Computed formation energy and Debye temperature across crystals that contain hafnium

This section collects formation energy and Debye temperature for 9 crystals that contain hafnium. The values are results of PBE calculations carried out with VASP.

```
crystal	structure	formation energy (eV/atom)	elastic Debye temperature (K)
HfSiO4	Cmmm	-2.9163	648
HfSiGeSnO8	Pmmm	-2.1721	585
Hf3TiCN3	P4mm	-1.5721	565
ZrHfGe2O8	I-4m2	-2.5379	535
ZrHf3N4	Cmmm	-1.7595	519
Hf2TiSi3C6	P31m	-0.1128	482
HfO2	P4_2/mnm	-3.5459	480
ZrHfTiGeO8	P2	-2.8746	423
HfSiN2O	P2_1	-1.8281	378
```

No clear connection between the Debye temperature and the formation energy can be seen in these data.